**Elastic constant C44 and longitudinal speed of sound of crystals of space group P-3m1**

For 7 crystals of space group P-3m1 the elastic constant C44 and longitudinal speed of sound were computed with MACE-MPA-0, using MACE, and the results are listed below.

| crystal | C44 (GPa) | longitudinal speed of sound (km/s) |
|---|---|---|
| Na2AgI3 | 8.81 | 2.567 |
| BaMg2Sb2 | 27.97 | 3.991 |
| Ni3AuSn2 | 25.02 | 4.003 |
| Hf4Ru2BN | 49.67 | 4.134 |
| Nb3CO2 | 41.98 | 6.316 |
| Hf2NbO6 | 166.68 | 6.603 |
| Ta2NbC3 | 232.98 | 7.278 |

The longitudinal speed of sound and the elastic constant C44 broadly move together here. A higher longitudinal speed of sound usually means a higher elastic constant C44, though not in every case. Ni3AuSn2 and BaMg2Sb2 are a case where the trend breaks. Although Ni3AuSn2 has the higher longitudinal speed of sound, at 4.003 km/s versus 3.991 km/s, its elastic constant C44 is lower, at 25.02 GPa versus 27.97 GPa.